# Bulk modulus, lattice parameter c and band gap in a set of crystals of space group I-42m

The 17 crystals of space group I-42m in the table below are compared by their bulk modulus, lattice parameter c and band gap, which were computed with VASP at the r2SCAN level. The mean atomic mass is included for comparison, and it is obtained from the chemical formula rather than from the calculations.

| crystal | mean atomic mass (u) | bulk modulus (GPa) | c (Å) | band gap (eV) |
|---|---|---|---|---|
| In4GeBi2Te | 135 | 39.0 | 13.1980 | 0.0 |
| Ga2CdPbAs4 | 95 | 58.9 | 12.0160 | 0.0 |
| NbCu3Se4 | 75 | 70.9 | 11.1041 | 0.3 |
| CsKY2Cd2N4 | 63 | 42.3 | 13.4007 | 0.5 |
| AlAgHg2Te4 | 131 | 43.3 | 12.6320 | 0.5 |
| Si7C | 26 | 117.2 | 10.2424 | 0.6 |
| Si7Sn | 39 | 87.8 | 11.1389 | 0.6 |
| TiCdCu2Se4 | 75 | 65.5 | 11.2074 | 0.7 |
| Ga2CdSiAs4 | 72 | 69.9 | 11.1929 | 0.8 |
| In2HgTe4 | 134 | 26.7 | 12.8394 | 0.8 |
| BeAg2GeS4 | 53 | 71.2 | 12.2951 | 1.1 |
| Al4CSN2 | 23 | 160.0 | 9.1786 | 1.3 |
| ScGaAg2S4 | 57 | 65.5 | 11.5791 | 1.7 |
| AlCd2AgS4 | 61 | 64.9 | 11.0039 | 1.8 |
| Mg2AlCuS4 | 33 | 71.4 | 10.9037 | 2.6 |
| Zr3HfO8 | 48 | 193.6 | 10.4276 | 4.7 |
| ZrHf3O8 | 63 | 201.7 | 10.3746 | 5.0 |

In most cases, the crystals with a higher bulk modulus are the ones whose lattice parameter c is smaller, so the two properties tend to change in opposite directions. BeAg2GeS4 does not follow this trend, however: its bulk modulus is higher than that of AlCd2AgS4 (71.2 GPa against 64.9 GPa), yet its lattice parameter c, 12.2951 Å, is larger than the 11.0039 Å of AlCd2AgS4.